The workflow computed minimum direct gaps for 6 crystals that contain copper. It used PBEsol+D3(BJ) as the method and VASP as the program. The results are collected in the following table. The structures used here come from a prior relaxation with r2SCAN. The chemical formula alone gives the mean atomic mass. It is listed for reference, not as a calculated result.

| crystal | structure | mean atomic mass (u) | minimum direct gap (eV) |
|---|---|---|---|
| GaCuTe2 | I-42d | 97.12 | 0.29 |
| NaIn2CuTe2Se2 | C2 | 91.16 | 0.27 |
| BaCu2O2 | I4_1/amd | 59.28 | 1.30 |
| Cu2S | P4_32_12 | 53.05 | 0.83 |
| CuP2 | P2_1/c | 41.83 | 0.80 |
| AlCuO2 | P6_3/mmc | 30.63 | 2.51 |

- The largest minimum direct gap in the table is that of AlCuO2, 2.51 eV. The smallest is that of NaIn2CuTe2Se2, 0.27 eV.
- The data show an inverse tendency. A higher mean atomic mass generally comes with a smaller minimum direct gap.
- BaCu2O2 and CuP2 are an example of an exception. Although the mean atomic mass of BaCu2O2 is higher, at 59.28 u against 41.83 u, its minimum direct gap is larger, at 1.30 eV against 0.80 eV.